PBEsol calculations in GPAW 26.7.0 supply the band gap, effective electron mass and effective hole mass for the 8 crystals of four elements of this table. The geometries used here had been relaxed with r2SCAN. The mean atomic mass is derived from the formula alone.

| crystal | structure | band gap (eV) | electron mass (mₑ) | mean atomic mass (u) | hole mass (mₑ) |
|---|---|---|---|---|---|
| Al2GaInSb4 | P1 | 0.3 | 0.037 | 91 | 0.08 |
| SrTiAl2O6 | P4/mmm | 0.4 | 0.881 | 29 | 0.63 |
| TiCdCu2Se4 | I-42m | 0.4 | 0.813 | 75 | 1.57 |
| YScInN3 | C2/m | 0.9 | 0.379 | 48 | 0.49 |
| Al2Ga4As5P | P1 | 1.1 | 0.143 | 62 | 0.18 |
| AlGa2In2P5 | C222 | 1.3 | 0.116 | 55 | 0.21 |
| Si4GeSnN8 | Pm | 2.8 | 0.433 | 30 | 1.29 |
| CaHfAl2O6 | R32 | 3.9 | 0.719 | 37 | 0.92 |

Where the effective hole mass is larger, the effective electron mass is usually larger as well. Compared with SrTiAl2O6, Si4GeSnN8 has the larger effective hole mass (1.29 mₑ against 0.63 mₑ) and still the smaller effective electron mass (0.433 mₑ against 0.881 mₑ). The 3 crystals that contain gallium have a mean effective hole mass of 0.16 mₑ. The others average 0.98 mₑ.